## Calculated mean nearest-neighbour distance and density of states near the Fermi level of sheets that contain tellurium

Below, 18 sheets that contain tellurium are compared by their mean nearest-neighbour distance and density of states near the Fermi level, each calculated with rev-vdW-DF2 as implemented in VASP 6.6.1.

| crystal | form | mean nearest-neighbour distance (Å) | DOS within 0.2 eV of the Fermi level (states/eV per atom) |
|---|---|---|---|
| Cu2TeS | 2 layers | 2.381 | 0.67 |
| PdPtTeS | 2 layers | 2.484 | 0.55 |
| NbWTe2S2 | single layer | 2.534 | 0.76 |
| CoTe2 | 4 layers | 2.539 | 0.55 |
| W2Te3S | 2 layers | 2.572 | 0.21 |
| Ti3Te2Se4 | single layer | 2.600 | 0.40 |
| PtTeSe | 4 layers | 2.618 | 0.32 |
| PtTe | 4 layers | 2.622 | 0.49 |
| Hf3Te2Se2S2 | single layer | 2.631 | 0.17 |
| HfSnTe2S2 | single layer | 2.668 | 0.15 |
| CrTe2 | 3 layers | 2.684 | 0.56 |
| VTe2 | single layer | 2.707 | 0.64 |
| Sn2TeSe2S | single layer | 2.709 | 0.21 |
| MoTe2 | 2 layers | 2.730 | 0.27 |
| MnGe2Te4 | single layer | 2.742 | 0.45 |
| CdSnTeSe | 3 layers | 2.783 | 0.14 |
| SrSnTeSe2 | single layer | 2.916 | 1.03 |
| In2Te3 | single layer | 2.947 | 0.47 |

Within this table, the density of states near the Fermi level and the mean nearest-neighbour distance show no clear relation to each other.